Given: the volume per atom and band gap of 11 crystals that contain scandium, as calculated with PBE in Quantum ESPRESSO. The mean atomic mass needs no calculation of the crystal. The formula gives it.

```
crystal              volume per atom (Å³)  band gap (eV)  mean atomic mass (u)
Sc4AlIn2N7 (Imm2)                  11.541          1.084                    38
Sc3In3B2N8 (P3m1)                  13.075          0.445                    38
Sc2Cu3Ru3C2 (P-4m2)                13.116          0.000                    61
Sc3InN (Pm-3m)                     17.870          0.000                    53
ScTaGe4 (F222)                     17.230          0.000                    86
Sc2MnSe4 (spinel)                  24.670          0.339                    66
ScF3 (Fm-3m)                        9.559          3.304                    25
ScAlIn4N6 (Cm)                     14.740          0.750                    51
YScSb4 (Amm2)                      26.088          0.000                   103
ScNbO4 (P-4m2)                     10.836          1.913                    34
Sc5FeSb3 (P6_3/mcm)                21.203          0.000                    72
```

Crystals with a larger band gap mostly have a lower mean atomic mass. Sc2MnSe4 and Sc3InN go against it. Although the band gap of Sc2MnSe4 (0.339 eV) is larger than that of Sc3InN (0.000 eV), its mean atomic mass (66 u) is higher than the 53 u of Sc3InN.